## Screening of point defects in crystals that contain copper: maximum shift of a host atom, outward shift of the neighbours and defect formation energy

For each of 8 point defects in crystals that contain copper, the maximum shift of a host atom, outward shift of the neighbours and defect formation energy given in the table were obtained from r2SCAN+rVV10 calculations carried out with the unnamed code.

```
crystal	crystal structure	defect	max. shift of a host atom (Å)	mean outward shift of neighbours (Å)	defect formation energy (eV)
CuAgI2	P3m1	I vacancy (next to 1 Ag and 3 Cu), cell of 35 atoms	2.5	2.4	3.94
CoCuSi4	R-3m	Cu vacancy, cell of 23 atoms	0.2	-0.1	0.76
CuAu5Sn6	P-3m1	Au vacancy (site 3 of 3), cell of 35 atoms	0.1	-0.1	0.48
Al2CuAuO4	P-6m2	O vacancy (next to 3 Al and 1 Cu), cell of 31 atoms	0.3	-0.1	6.18
SrCaCu2P2	P-3m1	Cu vacancy, cell of 23 atoms	0.1	0.0	0.63
Ti2Al2NiCu2Ir	P-4m2	Ni-on-Cu antisite (site 2 of 2), cell of 32 atoms	0.0	0.0	-0.45
CuBi	NiAs type	Bi-on-Cu antisite, cell of 32 atoms	0.3	0.2	1.80
CdCu2SnS4	I-42m	Cd vacancy, cell of 31 atoms	0.2	-0.2	2.28
```

With a defect formation energy of 6.18 eV, the O vacancy in Al2CuAuO4 stands at the top of the set. The Ni-on-Cu antisite in Ti2Al2NiCu2Ir stands at the bottom, with -0.45 eV. The data suggest a general tendency: where the maximum shift of a host atom is larger, the defect formation energy is usually higher too. An exception is the I vacancy in CuAgI2. Its maximum shift of a host atom (2.5 Å) is larger than that of the O vacancy in Al2CuAuO4 (0.3 Å), yet its defect formation energy, 3.94 eV, is lower than the 6.18 eV of the O vacancy in Al2CuAuO4. Only neutral defects are considered, and the energies refer to exchange of atoms with the pure elements.